The table lists the shear modulus, Poisson's ratio, Debye temperature and bulk modulus of 14 crystals that contain silicon, all calculated with PET-OMat-S in UPET.

| crystal | shear modulus (GPa) | Poisson's ratio | elastic Debye temperature (K) | bulk modulus (GPa) |
|---|---|---|---|---|
| SiGe5C6 (P31m) | 147 | 0.159 | 749.4 | 167 |
| CrSi2 (P6_422) | 138 | 0.218 | 753.8 | 198 |
| Si5C3 (P-43m) | 124 | 0.191 | 919.2 | 159 |
| TaSi2 (Fddd) | 123 | 0.221 | 498.5 | 179 |
| Si2PbC3 (P6_3mc) | 108 | 0.211 | 575.7 | 151 |
| VMoSi2C4 (P3m1) | 83 | 0.319 | 631.7 | 202 |
| TiWSi4 (Amm2) | 70 | 0.299 | 443.4 | 151 |
| Co3Mo3Si2Sn2 (Pm) | 56 | 0.336 | 353.1 | 153 |
| NbCoSi2 (Pmmm) | 50 | 0.371 | 391.6 | 175 |
| CoNi2RuSi8 (P4/mmm) | 49 | 0.361 | 432.9 | 159 |
| Si6Ge3Sn2C (Cm) | 42 | 0.256 | 379.6 | 72 |
| LaAlAu3Si (P2/m) | 38 | 0.328 | 230.4 | 98 |
| NbPtSi2 (P4/mmm) | 36 | 0.408 | 264.0 | 181 |
| RbLaSi4 (C222_1) | 24 | 0.311 | 286.3 | 55 |

On the whole, the crystals with a higher shear modulus are the ones with a lower Poisson's ratio. The trend fails for NbCoSi2 and RbLaSi4. NbCoSi2 leads in shear modulus, 50 GPa to 24 GPa, and yet its Poisson's ratio of 0.371 is higher than the 0.311 of RbLaSi4.

The highest Poisson's ratio belongs to NbPtSi2, at 0.408, and the lowest Poisson's ratio to SiGe5C6, at 0.159. Averaged over the 3 crystals that contain cobalt, the Poisson's ratio is 0.356, against 0.266 for the rest.